Ionisation energy and band gap of films that contain chlorine

Calculated values of the ionisation energy and band gap are reported for 13 films that contain chlorine. GPAW was used throughout, with PBEsol as the method.

<table>
<tr><th>crystal</th><th>crystal structure</th><th>film</th><th>ionisation energy (eV)</th><th>band gap (eV)</th></tr>
<tr><td>SrCl2(111)</td><td>fluorite</td><td>12.0 Å</td><td>7.230</td><td>5.2</td></tr>
<tr><td>CaCl2(110)</td><td>fluorite</td><td>9.4 Å</td><td>6.306</td><td>4.6</td></tr>
<tr><td>SrClF(11-20)</td><td>P6_3/mmc</td><td>6.2 Å</td><td>6.193</td><td>4.8</td></tr>
<tr><td>K2MgCl4(100)</td><td>I4/mmm</td><td>7.4 Å</td><td>6.041</td><td>4.2</td></tr>
<tr><td>Ge4Cl(111)</td><td>–</td><td>13 Å, H-capped, Cl at the surface</td><td>5.870</td><td>0.2</td></tr>
<tr><td>RbGeCl3(100)</td><td>P2_1/m</td><td>21.9 Å</td><td>5.792</td><td>3.6</td></tr>
<tr><td>Li2AgCl3(010)</td><td>Immm</td><td>13.1 Å</td><td>5.620</td><td>2.8</td></tr>
<tr><td>Si3Cl(0001)</td><td>–</td><td>10 Å, H-capped, Cl at the surface</td><td>5.468</td><td>0.6</td></tr>
<tr><td>CuCl(110)</td><td>zinc blende</td><td>16.9 Å</td><td>5.417</td><td>1.4</td></tr>
<tr><td>Cd2PCl(11-20)</td><td>–</td><td>9 Å, P at the surface</td><td>5.359</td><td>0.9</td></tr>
<tr><td>CsNiCl3(11-20)</td><td>P6_3/mmc</td><td>7.1 Å</td><td>5.310</td><td>1.0</td></tr>
<tr><td>Na2MnCl4(010)</td><td>Pbam</td><td>11.8 Å</td><td>5.279</td><td>1.8</td></tr>
<tr><td>CuAgCl2(001)</td><td>–</td><td>11 Å, Cu at the surface</td><td>5.219</td><td>0.4</td></tr>
</table>

In most cases, the band gap is larger where the ionisation energy is higher. A deviation is observed for Ge4Cl(111) compared with Na2MnCl4(010). Its ionisation energy is higher (5.870 eV against 5.279 eV), but its band gap (0.2 eV) is smaller than that of Na2MnCl4(010) (1.8 eV). For Ge4Cl(111) and RbGeCl3(100), the ionisation energy is practically identical, at 5.870 eV and 5.792 eV, whereas the band gap differs markedly, at 0.2 eV and 3.6 eV.